## Net spin moment per atom and formation energy in a set of crystals of space group P3m1

Listed here are 7 crystals of space group P3m1 with their net spin moment per atom and formation energy, calculated at the rev-vdW-DF2 level using VASP.

\begin{tabular}{lrr}
\hline
crystal & net moment per atom (μB) & formation energy (eV/atom) \\
\hline
TiGe2SbTe5 & 0.109 & -0.2292 \\
VMoTeSe2S & 0.140 & -0.6514 \\
MnGa2GeTe5 & 0.390 & -0.1417 \\
V2WMoTe8 & 0.144 & -0.2246 \\
MnIn2GeTe5 & 0.475 & -0.1469 \\
TiSi3SnC3 & 0.036 & 0.0071 \\
TiVPtSe6 & 0.124 & -0.7098 \\
\hline
\end{tabular}

Across this set, the net spin moment per atom gives no reliable indication of the formation energy. Taking the 3 crystals that contain vanadium as a group, I obtain a mean formation energy of -0.5286 eV/atom, against -0.1277 eV/atom for all other entries.